For 9 crystals that contain selenium, the formation energy, density and volume per atom were calculated with vdW-DF-cx in SIESTA 5.4.2, and the results are collected in the following table.

```
crystal     structure  formation energy (eV/atom)  density (g/cm³)  volume per atom (Å³)
CaY2Te2Se2       P2/m                     -1.8014            4.875                30.704
Sn2PbSe2S        P3m1                     -0.6215            6.476                27.120
Zn5CdSe6         P3m1                     -0.5875            5.379                23.491
Mo3SnSe4S4       Pmm2                     -0.5871            5.667                20.773
NbPt2Se6         C2/m                     -0.4197            8.101                21.795
ReMoSe4         P-6m2                     -0.3843            8.291                19.962
LiW6Se8           R-3                     -0.3806            9.518                20.258
PdWSe4           P2/m                     -0.1867            7.902                21.229
GeSe             Ibam                     -0.1834            5.166                24.365
```

Of all entries, the volume per atom of CaY2Te2Se2 is the largest, with 30.704 Å³. The volume per atom of ReMoSe4 is the smallest, with 19.962 Å³. Crystals with a higher density tend to have a smaller volume per atom. Comparison of Sn2PbSe2S with Zn5CdSe6 shows a departure from this pattern. The density of Sn2PbSe2S is higher (6.476 g/cm³ compared with 5.379 g/cm³), whereas its volume per atom is larger (27.120 Å³ compared with 23.491 Å³). The atoms of Sn2PbSe2S are heavier on average than those of Zn5CdSe6, with a mean atomic mass of 105.77 u compared with 76.09 u. This is sufficient to make Sn2PbSe2S the denser of the two, even though its volume per atom is the larger.